# Calculated surface energy and mean nearest-neighbour distance of films that contain copper

This table contains surface energy and mean nearest-neighbour distance of 9 films that contain copper, computed at the EAM level with LAMMPS.

```
crystal       crystal structure    film  surface energy (J/m²)  mean nearest-neighbour distance (Å)
Ni2Cu3(001)                C2/m   3.9 Å                    2.9                                2.493
Fe2CoCu(110)               Pmmm   4.2 Å                    1.5                                2.471
CoNiCu(100)                I4mm   3.7 Å                    2.0                                2.454
Co2Cu(001)                 P2/m   6.2 Å                    1.7                                2.484
Cu5Au(001)                 P2/m  12.8 Å                    1.3                                2.554
NiCu3(010)                 C2/m   3.8 Å                    2.5                                2.498
NiCu4Ag(010)                 Cm   5.5 Å                    1.4                                2.533
CoCu2(001)               I4/mmm  11.0 Å                    1.5                                2.524
TiAl2Cu(100)               Imm2   6.8 Å                    1.4                                2.706
```

In general, the surface energy is lower where the mean nearest-neighbour distance is larger. One exception is given by NiCu3(010) and Fe2CoCu(110), with values of mean nearest-neighbour distance of 2.498 Å and 2.471 Å and values of surface energy of 2.5 J/m² and 1.5 J/m². Here the crystal with the larger mean nearest-neighbour distance, NiCu3(010), has the higher surface energy. Values of surface energy of 2.9 J/m² for Ni2Cu3(001) and 1.7 J/m² for Co2Cu(001) are found, despite nearly equal values of mean nearest-neighbour distance of 2.493 Å and 2.484 Å. The mean nearest-neighbour distance ranges from 2.454 Å for CoNiCu(100) to 2.706 Å for TiAl2Cu(100).